Crystals that contain tungsten: formation energy, mean nearest-neighbour distance and density

Using GPAW at the r2SCAN level, the formation energy, mean nearest-neighbour distance and density were obtained for 12 crystals that contain tungsten. They are listed below. The mean atomic mass column is obtained from the formula, not from the calculations.

\begin{tabular}{lrrrrr}
\hline
crystal & structure & formation energy (eV/atom) & mean nearest-neighbour distance (Å) & density (g/cm³) & mean atomic mass (u) \\
\hline
NbAl10W & P312 & -0.2189 & 2.757 & 4.86 & 45.55 \\
TaNbW5Mo & R3m & -0.0671 & 2.739 & 16.35 & 161.13 \\
NbW3Si8 & P2/m & -0.3341 & 2.623 & 8.75 & 72.43 \\
W3Si4Ge2 & Fmm2 & -0.1424 & 2.603 & 10.66 & 89.90 \\
W3Mo & Ama2 & 0.0999 & 2.598 & 16.68 & 161.87 \\
TiNbW2Si4 & Pmm2 & -0.1927 & 2.566 & 8.50 & 77.60 \\
TaCo6W & Fm-3m & 0.0348 & 2.536 & 12.93 & 89.80 \\
Co12W & Im-3 & 0.2673 & 2.404 & 9.81 & 68.54 \\
W2B & I4/mcm & -0.2665 & 2.382 & 17.07 & 126.16 \\
W3Mo5N8 & P-6m2 & -0.4068 & 2.153 & 11.83 & 71.46 \\
WMoC & Pna2\_1 & -0.1265 & 2.094 & 13.00 & 97.27 \\
WBi2O6 & Cmce & -1.8115 & 2.039 & 9.54 & 77.53 \\
\hline
\end{tabular}

No clear link between the density and the mean nearest-neighbour distance can be seen here. Of all the entries, NbAl10W has the largest mean nearest-neighbour distance, at 2.757 Å. The smallest is that of WBi2O6, at 2.039 Å.